For 15 crystals with the zinc-blende structure, the lattice parameter a, Poisson's ratio and elastic constant C11 were calculated with PET-MAD-S 1.6+D3(BJ), using UPET 0.3.1. The results are given in the table below.

| crystal | a (Å) | Poisson's ratio | C11 (GPa) |
|---|---|---|---|
| HgS | 5.903 | 0.41 | 63.00 |
| HgTe | 6.536 | 0.40 | 45.33 |
| HgSe | 6.165 | 0.39 | 55.74 |
| ZnO | 4.537 | 0.38 | 172.35 |
| CdTe | 6.511 | 0.38 | 47.40 |
| CdSe | 6.100 | 0.37 | 61.47 |
| InP | 5.875 | 0.31 | 90.76 |
| AlSb | 6.152 | 0.28 | 74.95 |
| GaSb | 6.103 | 0.26 | 77.05 |
| AlAs | 5.653 | 0.26 | 105.34 |
| AlP | 5.450 | 0.25 | 124.68 |
| SnC | 5.034 | 0.24 | 206.11 |
| GaP | 5.421 | 0.24 | 126.01 |
| GeC | 4.554 | 0.18 | 322.37 |
| SiC | 4.343 | 0.17 | 359.78 |

The table shows a tendency for the elastic constant C11 to be lower in crystals whose Poisson's ratio is higher. An exception is found in ZnO and GaSb: although the Poisson's ratio of ZnO is higher (0.38 against 0.26), its elastic constant C11 is higher than that of GaSb (172.35 GPa against 77.05 GPa).

For the 3 crystals that contain carbon, the Poisson's ratio averages 0.20. The other crystals average 0.33. The Poisson's ratio ranges from 0.17 for SiC to 0.41 for HgS.